## Crystals of three elements: formation energy, volume per atom and density

Calculated formation energy, volume per atom and density for 16 crystals of three elements are given in the table. The calculations used MACE-MPA-0+D3(BJ) as implemented in MACE 0.3.16. The mean atomic mass follows from the formula alone and was not calculated.

```json
[
  {"crystal": "HfSnO4", "structure": "Pmn2_1", "formation energy (eV/atom)": -2.84, "mean atomic mass (u)": 60.20, "volume per atom (Å³)": 12.47, "density (g/cm³)": 8.017},
  {"crystal": "ZnBi2O6", "structure": "Pmn2_1", "formation energy (eV/atom)": -1.06, "mean atomic mass (u)": 64.37, "volume per atom (Å³)": 13.67, "density (g/cm³)": 7.817},
  {"crystal": "LiTaO3", "structure": "R-3c", "formation energy (eV/atom)": -2.91, "mean atomic mass (u)": 47.18, "volume per atom (Å³)": 10.72, "density (g/cm³)": 7.305},
  {"crystal": "LiTaO3", "structure": "R-3", "formation energy (eV/atom)": -2.87, "mean atomic mass (u)": 47.18, "volume per atom (Å³)": 11.17, "density (g/cm³)": 7.011},
  {"crystal": "InBi3S6", "structure": "R3m", "formation energy (eV/atom)": -0.53, "mean atomic mass (u)": 93.41, "volume per atom (Å³)": 24.92, "density (g/cm³)": 6.224},
  {"crystal": "ZnSn3O4", "structure": "P4mm", "formation energy (eV/atom)": -1.38, "mean atomic mass (u)": 60.69, "volume per atom (Å³)": 17.18, "density (g/cm³)": 5.866},
  {"crystal": "ZnSn3O4", "structure": "I4mm", "formation energy (eV/atom)": -1.39, "mean atomic mass (u)": 60.69, "volume per atom (Å³)": 17.85, "density (g/cm³)": 5.645},
  {"crystal": "Zn3Se2S", "structure": "Cmc2_1", "formation energy (eV/atom)": -0.74, "mean atomic mass (u)": 64.36, "volume per atom (Å³)": 21.76, "density (g/cm³)": 4.912},
  {"crystal": "Tl3BiCl6", "structure": "Fm-3m", "formation energy (eV/atom)": -1.15, "mean atomic mass (u)": 103.48, "volume per atom (Å³)": 36.55, "density (g/cm³)": 4.702},
  {"crystal": "Ga2Se3S2", "structure": "Cm", "formation energy (eV/atom)": -0.40, "mean atomic mass (u)": 62.93, "volume per atom (Å³)": 23.53, "density (g/cm³)": 4.441},
  {"crystal": "Mg3ZnO4", "structure": "Pm-3m", "formation energy (eV/atom)": -2.61, "mean atomic mass (u)": 25.29, "volume per atom (Å³)": 9.50, "density (g/cm³)": 4.419},
  {"crystal": "Al4GaN5", "structure": "Imm2", "formation energy (eV/atom)": -1.36, "mean atomic mass (u)": 24.77, "volume per atom (Å³)": 10.65, "density (g/cm³)": 3.862},
  {"crystal": "AlInP2", "structure": "R3m", "formation energy (eV/atom)": -0.35, "mean atomic mass (u)": 50.94, "volume per atom (Å³)": 22.93, "density (g/cm³)": 3.689},
  {"crystal": "MgCdS2", "structure": "P3m1", "formation energy (eV/atom)": -1.09, "mean atomic mass (u)": 50.21, "volume per atom (Å³)": 23.75, "density (g/cm³)": 3.510},
  {"crystal": "NbPO5", "structure": "Pnma", "formation energy (eV/atom)": -2.60, "mean atomic mass (u)": 29.12, "volume per atom (Å³)": 15.08, "density (g/cm³)": 3.207},
  {"crystal": "Si3GeO8", "structure": "P3", "formation energy (eV/atom)": -2.67, "mean atomic mass (u)": 23.74, "volume per atom (Å³)": 16.23, "density (g/cm³)": 2.429}
]
```

The volume per atom and the formation energy broadly rise together. Crystals with a larger volume per atom mostly also have a higher formation energy. This does not hold for Si3GeO8 and Al4GaN5. Although the volume per atom of Si3GeO8 is larger (16.23 Å³ compared with 10.65 Å³), its formation energy is lower (-2.67 eV/atom compared with -1.36 eV/atom). Mg3ZnO4 shows the smallest volume per atom (9.50 Å³), and Tl3BiCl6 the largest (36.55 Å³).